Below, the work function and density of states near the Fermi level of 8 films that contain ruthenium are shown. These values were obtained from r2SCAN+SOC calculations in the unnamed code. Relaxation of the structures was done beforehand, with PBEsol.

\begin{tabular}{lrrrr}
\hline
crystal & crystal structure & film & work function (eV) & DOS within 0.2 eV of the Fermi level (states/eV per atom) \\
\hline
TiAlRu2(110) & Heusler & 4.3 Å & 4.62 & 1.0 \\
RuW(11-20) & R-3m & 8.3 Å & 4.27 & 0.9 \\
SrRu2As2(100) & I4/mmm & 8.3 Å & 4.01 & 0.8 \\
YRu2P2(100) & I4/mmm & 4.0 Å & 4.32 & 0.7 \\
Ta2RuW(110) & P4/mmm & 11.2 Å & 4.73 & 0.7 \\
ZnPdRuPb(110) & P4mm & 9.1 Å & 4.38 & 0.5 \\
Ru2W2SeO7(010) & – & 14 Å, Se at the surface & 4.78 & 0.4 \\
RuWO4(010) & – & 14 Å, O at the surface & 5.35 & 0.4 \\
\hline
\end{tabular}

On the whole, the density of states near the Fermi level is lower in crystals whose work function is larger. The trend is not without exceptions. TiAlRu2(110) is an exception. Its work function is larger than that of SrRu2As2(100) (4.62 eV against 4.01 eV). Yet its density of states near the Fermi level, 1.0 states/eV per atom, is higher than that of SrRu2As2(100), 0.8 states/eV per atom.